**Net spin moments per atom across crystals of four elements**

Below are PBE values of net spin moments per atom for 8 crystals of four elements, obtained with VASP. The column of mean atomic mass follows directly from each formula.

```
crystal	structure	mean atomic mass (u)	net moment per atom (μB)
Tl2NiAuSn2	Pna2_1	150.3	0.00
Zr2FeRu5B2	P4/mbm	76.5	0.00
NbRuPb2O6	P4/mcc	70.4	0.08
Sr5Co2Rh12C10	Fmmm	65.9	0.00
Ca11Zn4Fe2As12	C2/m	59.1	0.00
FeCo3Ni2P4	Pm	47.4	0.06
TiMn2MoO6	R3	35.0	0.20
Ca3Mg3FeP4	P6_3mc	33.9	0.21
```

Crystals with a larger net spin moment per atom mostly have a lower mean atomic mass. One departure: NbRuPb2O6 exceeds Ca11Zn4Fe2As12 in net spin moment per atom (0.08 μB against 0.00 μB), while its mean atomic mass of 70.4 u is higher than the 59.1 u of Ca11Zn4Fe2As12.